On the change in volume per atom and density of states near the Fermi level of point defects in crystals that contain titanium

The following table gathers calculated change in volume per atom and density of states near the Fermi level for 10 point defects in crystals that contain titanium. The calculations were performed in the unnamed code at the PBEsol level.

| crystal | crystal structure | defect | change in volume (%) | DOS within 0.4 eV of the Fermi level (states/eV per atom) |
|---|---|---|---|---|
| Ti2BrN | P-6m2 | C-doped, −1% biaxial strain in the (0001) plane, cell of 36 atoms | 0.1 | 0.584 |
| ZrTi2Cr2N5 | R3m | Ni-doped, cell of 40 atoms | 0.2 | 0.511 |
| Ti2O3 | R-3c | Sn-doped, cell of 40 atoms | 2.4 | 0.520 |
| Ti2Cu | I4/mmm | Ni-doped, cell of 27 atoms | -0.5 | 0.734 |
| Ti3AlC | Pm-3m | N-doped, cell of 35 atoms | -0.6 | 0.678 |
| Ti2GaN | P6_3/mmc | Fe-doped, cell of 32 atoms | -0.7 | 0.465 |
| TiSe | Pnma | 12.5% Sn | 5.6 | 0.639 |
| Hf2Ti3N5 | I4/mmm | C-doped, cell of 50 atoms | 0.3 | 0.377 |
| TiPd3 | P6_3/mmc | 2.78% Au | 0.4 | 0.541 |
| TiAl4Mo | Amm2 | Zn-doped, cell of 36 atoms | -0.3 | 0.597 |

One looks in vain here for a systematic link between the density of states near the Fermi level and the change in volume per atom. For the other crystals the mean density of states near the Fermi level is 0.618 states/eV per atom, while for the 4 that contain nitrogen it is 0.484 states/eV per atom.